### Results for crystals that contain magnesium: Young's modulus, formation energy, maximum zone-centre phonon frequency without LO shift and elastic constant C33

Listed below are 17 crystals that contain magnesium with their Young's modulus, formation energy, maximum zone-centre phonon frequency without LO shift and elastic constant C33. All values were calculated with SevenNet-l3i5 in SevenNet.

| crystal | Young's modulus (GPa) | formation energy (eV/atom) | max. phonon at Γ, no LO shift (cm⁻¹) | C33 (GPa) |
|---|---|---|---|---|
| Mg2Zn2AgAu (P-6m2) | 29.49 | -0.27 | 255.8 | 61.0 |
| MgZnCdTe3 (P3m1) | 36.93 | -0.60 | 242.5 | 64.9 |
| MgSnAs2 (P3m1) | 38.74 | -0.28 | 270.4 | 67.1 |
| Mg5ZnSe6 (R3) | 46.62 | -1.15 | 289.7 | 75.2 |
| Mg6Si2B (P-62m) | 69.23 | 0.07 | 388.6 | 78.0 |
| MgCd3Se2S2 (R3m) | 43.11 | -0.80 | 293.3 | 78.1 |
| Mg4MnS5 (P3m1) | 49.26 | -1.25 | 383.4 | 84.7 |
| MgGaN (P4/nmm) | 84.64 | -0.43 | 429.8 | 99.2 |
| Mg6TeSe2S3 (P4/mmm) | 90.51 | -1.18 | 292.2 | 110.4 |
| Mg2Zn5SeS6 (R3m) | 64.71 | -0.95 | 377.7 | 114.2 |
| RbKMg2F6 (P4/mmm) | 102.42 | -3.31 | 426.3 | 115.6 |
| MgZn4S5 (R3m) | 70.58 | -0.93 | 382.6 | 119.0 |
| MgPbSeS (P4/mmm) | 76.12 | -0.77 | 185.5 | 125.2 |
| MgGaHC (P4/mmm) | 101.69 | 0.41 | 629.6 | 207.5 |
| MgScGaO4 (R3m) | 165.63 | -2.68 | 629.1 | 227.6 |
| Mg4Ga2O7 (P6_3/mmc) | 128.22 | -2.31 | 645.5 | 227.8 |
| Mg2ZrHfO6 (P4/mmm) | 173.58 | -2.52 | 877.6 | 332.2 |

Of all crystals listed, Mg2ZrHfO6 has the highest elastic constant C33, at 332.2 GPa, and Mg2Zn2AgAu the lowest, at 61.0 GPa. A tendency can be seen for the Young's modulus to be higher where the elastic constant C33 is higher. Against this tendency, MgZn4S5 has a higher elastic constant C33 than Mg6TeSe2S3 (119.0 GPa against 110.4 GPa) and still a lower Young's modulus (70.58 GPa against 90.51 GPa). A further exception is found for Mg4MnS5 and Mg6Si2B: Mg4MnS5 has the higher elastic constant C33 (84.7 GPa against 78.0 GPa), yet its Young's modulus is lower than that of Mg6Si2B (49.26 GPa against 69.23 GPa). Averaged over the 3 crystals that contain oxygen, the elastic constant C33 comes to 262.5 GPa. The other crystals give a mean of 100.0 GPa.